Mean nearest-neighbour distance, formation energy and density of crystals that contain nitrogen

This table brings together 13 crystals that contain nitrogen and reports their mean nearest-neighbour distance, formation energy and density, which we compute with PBE+D3(BJ) in Quantum ESPRESSO.

```
crystal    structure  mean nearest-neighbour distance (Å)  formation energy (eV/atom)  density (g/cm³)
AlB3P2N2        Pmm2                               1.6103                       -0.17            2.345
AlP5N6         P-6m2                               1.8262                        0.32            2.887
ZnSiN2           R3m                               1.7785                       -0.56            4.809
Al2GaBN4          Cm                               1.7483                       -0.75            4.175
Al2B2AsN3        R3m                               1.7445                       -0.61            3.927
Al2B2SbN3        R3m                               1.7897                       -0.49            4.497
LuN        rock salt                               2.3479                       -2.07           12.123
InN            P-6m2                               2.0922                        0.35            6.791
Al2B2PN3         R3m                               1.7210                       -0.62            3.200
B2SbN           Cmm2                               1.6309                        0.63            4.375
InBAsN         P-6m2                               2.0111                        0.50            4.904
B3SbN4          Pmm2                               1.4832                       -0.04            3.309
BaSrH3NO6        P-6                               1.3643                       -1.64            3.799
```

The mean nearest-neighbour distance ranges from 1.3643 Å for BaSrH3NO6 to 2.3479 Å for LuN. Crystals with a higher density tend to have a larger mean nearest-neighbour distance as well. One exception involves B2SbN and AlP5N6. Although B2SbN has the higher density, with 4.375 g/cm³ against 2.887 g/cm³, its mean nearest-neighbour distance of 1.6309 Å is smaller than that of AlP5N6, 1.8262 Å. The mean nearest-neighbour distance climbs step by step as one element descends its group: Al2B2PN3 1.7210 Å, Al2B2AsN3 1.7445 Å, Al2B2SbN3 1.7897 Å.